**Results for films with (11-20) faces that contain arsenic: ionisation energy, electron affinity, minimum direct gap and mean nearest-neighbour distance**

Listed below are 16 films with (11-20) faces that contain arsenic together with their ionisation energy, electron affinity, minimum direct gap and mean nearest-neighbour distance, as obtained from calculations with LDA in GPAW.

| crystal | crystal structure | film | ionisation energy (eV) | electron affinity (eV) | minimum direct gap (eV) | mean nearest-neighbour distance (Å) |
|---|---|---|---|---|---|---|
| AlGaInAs3(11-20) | P3m1 | 4.1 Å | 5.529 | 3.9 | 1.722 | 2.42 |
| BeGeAs2(11-20) | R3m | 3.8 Å | 5.516 | 4.7 | 1.293 | 2.23 |
| InAgAsI(11-20) | R3m | 8.6 Å | 5.480 | 4.3 | 1.219 | 2.57 |
| InAs(11-20) | wurtzite | 4.3 Å | 5.477 | 3.8 | 1.653 | 2.55 |
| AlInAsP(11-20) | R3m | 10.1 Å | 5.385 | 4.6 | 1.192 | 2.42 |
| Ga2AsP(11-20) | R3m | 5.9 Å | 5.376 | 5.2 | 0.466 | 2.36 |
| GaAlAs2(11-20) | R3m | 8.0 Å | 5.369 | 4.4 | 1.439 | 2.42 |
| AlGaSbAs(11-20) | P3m1 | 6.2 Å | 5.271 | 4.9 | 0.864 | 2.47 |
| GaInSbAs(11-20) | R3m | 4.3 Å | 5.239 | 3.9 | 1.447 | 2.50 |
| B2SbAs(11-20) | R3m | 7.0 Å | 5.207 | 5.0 | 0.701 | 2.06 |
| AlBAs2(11-20) | R3m | 9.1 Å | 5.095 | 4.7 | 0.795 | 2.13 |
| GaBSbAs(11-20) | R3m | 7.6 Å | 5.080 | 4.6 | 0.898 | 2.17 |
| BeSnAs2(11-20) | R3m | 7.9 Å | 5.067 | 4.8 | 0.455 | 2.31 |
| Al2SbAs(11-20) | R3m | 18.7 Å | 5.052 | 4.5 | 0.941 | 2.49 |
| In2SbAs(11-20) | R3m | 8.8 Å | 4.898 | 4.2 | 0.716 | 2.64 |
| CaBe2As2(11-20) | P-3m1 | 11.4 Å | 4.127 | 3.1 | 1.475 | 2.36 |

As a rule, though not without exceptions, a larger minimum direct gap is accompanied by a smaller electron affinity. The trend does not hold for all pairs. The minimum direct gap of BeGeAs2(11-20) is larger than that of In2SbAs(11-20) (1.293 eV against 0.716 eV), but its electron affinity is larger (4.7 eV against 4.2 eV). The minimum direct gap ranges from 0.455 eV for BeSnAs2(11-20) to 1.722 eV for AlGaInAs3(11-20).